Crystals that contain manganese: calculated volume per atom and maximum atomic spin moment

This table holds calculated values, not measured ones: the volume per atom and maximum atomic spin moment of 12 crystals that contain manganese, obtained with PBE+U in VASP 6.6.1.

```
crystal      structure  volume per atom (Å³)  max. spin moment of an atom (μB)
KMnBiO4         Pna2_1                  18.7                              3.01
KMnCoO4           Pmmn                  13.0                              3.17
LuY2Mn3O9       P6_3cm                  12.6                              3.85
K3MnSi2O7          P-1                  14.3                              3.86
MnBiO3            Pnma                  12.5                              3.94
Mn2ZnCr2O8        Cmce                  11.6                              4.06
Cs4K2Mn2O5        C2/m                  25.2                              4.42
K2MnNiO3    P2_12_12_1                  16.2                              4.54
MnCr4CoO8        F-43m                  11.1                              4.55
Mg7Mn5O12         P3m1                  10.4                              4.59
Mn2Cd3O5           P-1                  12.8                              4.60
HfMnHgF7          Cmcm                  15.2                              4.69
```

Knowing the maximum atomic spin moment of a crystal in this table tells me little about its volume per atom. The mean maximum atomic spin moment is 3.80 μB for the 5 crystals that contain potassium and 4.33 μB for all other crystals here.